## Crystals that contain calcium: heat capacity at 300 K, Grüneisen parameter, mean nearest-neighbour distance and maximum zone-centre phonon frequency without LO shift

This data set contains 15 crystals that contain calcium. For each, UPET with PET-OMAD-S provides the calculated heat capacity at 300 K, Grüneisen parameter, mean nearest-neighbour distance and maximum zone-centre phonon frequency without LO shift.

<table>
<tr><th>crystal</th><th>isobaric heat capacity at 300 K (J/(K·mol of atoms))</th><th>Grüneisen parameter at 300 K</th><th>mean nearest-neighbour distance (Å)</th><th>max. phonon at Γ, no LO shift (cm⁻¹)</th></tr>
<tr><td>CaH2 (fluorite)</td><td>12.99</td><td>1.4</td><td>2.316</td><td>957.0</td></tr>
<tr><td>CaTiO3 (R-3)</td><td>19.46</td><td>1.2</td><td>1.957</td><td>681.2</td></tr>
<tr><td>Ca2ZnN2 (I4/mmm)</td><td>21.21</td><td>1.1</td><td>2.041</td><td>671.3</td></tr>
<tr><td>Ca2NCl (R-3m)</td><td>22.68</td><td>1.5</td><td>2.541</td><td>424.9</td></tr>
<tr><td>CaNi2P2 (I4/mmm)</td><td>22.78</td><td>1.8</td><td>2.397</td><td>372.6</td></tr>
<tr><td>CaCo2Ge2 (I4/mmm)</td><td>23.23</td><td>1.5</td><td>2.456</td><td>305.4</td></tr>
<tr><td>CaS (rock salt)</td><td>23.39</td><td>1.3</td><td>2.817</td><td>229.2</td></tr>
<tr><td>CsCaF3 (cubic perovskite)</td><td>23.45</td><td>1.4</td><td>2.431</td><td>360.7</td></tr>
<tr><td>Ca2Si (Pnma)</td><td>24.05</td><td>1.4</td><td>2.998</td><td>262.3</td></tr>
<tr><td>Ca5Se4S (Immm)</td><td>24.18</td><td>1.5</td><td>2.890</td><td>262.4</td></tr>
<tr><td>Ca2MgPd2 (Immm)</td><td>24.21</td><td>1.4</td><td>2.812</td><td>287.2</td></tr>
<tr><td>CaAuSb (half-Heusler)</td><td>24.68</td><td>1.8</td><td>2.903</td><td>201.3</td></tr>
<tr><td>Ca2Bi (I4/mmm)</td><td>24.76</td><td>1.4</td><td>3.232</td><td>216.4</td></tr>
<tr><td>Ca2As (I4/mmm)</td><td>24.78</td><td>1.8</td><td>2.978</td><td>239.5</td></tr>
<tr><td>CaAgTeF (P4/nmm)</td><td>24.91</td><td>2.1</td><td>2.627</td><td>261.9</td></tr>
</table>

Crystals with a higher heat capacity at 300 K mostly have a lower maximum zone-centre phonon frequency without LO shift. Compare Ca2MgPd2 with CaS: Ca2MgPd2 has a higher heat capacity at 300 K (24.21 J/(K·mol of atoms) against 23.39 J/(K·mol of atoms)), and still its maximum zone-centre phonon frequency without LO shift is higher (287.2 cm⁻¹ against 229.2 cm⁻¹). At 24.91 J/(K·mol of atoms), the heat capacity at 300 K of CaAgTeF is the highest in the table. CaH2 sits at the other end with 12.99 J/(K·mol of atoms).